**A table of films with (100) faces and their electron affinity, band gap and ionisation energy**

We calculated the electron affinity, band gap and ionisation energy of 7 films with (100) faces. The method was BLYP, and the program was Quantum ESPRESSO 7.5. The results fill the table below. The structures themselves were not relaxed here. That was done before, with PBE.

| crystal | crystal structure | film | electron affinity (eV) | band gap (eV) | ionisation energy (eV) |
|---|---|---|---|---|---|
| Zr3Ti2O10(100) | – | 9 Å, Ti at the surface | 4.2 | 1.663 | 5.9 |
| Zr3Sn2O10(100) | – | 9 Å, Sn at the surface | 5.1 | 0.580 | 5.6 |
| WO3(100) | P4/ncc | 13.4 Å | 7.4 | 1.077 | 8.5 |
| Zr3Hf2O10(100) | – | 9 Å, Hf at the surface | 2.1 | 2.863 | 5.0 |
| B3AsN2(100) | Imm2 | 8.6 Å | 3.8 | 1.685 | 5.5 |
| Y2ScInN4(100) | I4/mmm | 11.9 Å | 2.9 | 0.327 | 3.3 |
| ZrO2(100) | P4_2/nmc | 9.0 Å | 2.1 | 2.879 | 4.9 |

There is a clear trend. A higher ionisation energy tends to come with a larger electron affinity. A few crystals may break it. Zr3Hf2O10(100) and Y2ScInN4(100) go against the trend. The ionisation energy is 5.0 eV for Zr3Hf2O10(100) and 3.3 eV for Y2ScInN4(100). But the electron affinity is 2.1 eV for Zr3Hf2O10(100) and 2.9 eV for Y2ScInN4(100), so it is smaller for Zr3Hf2O10(100).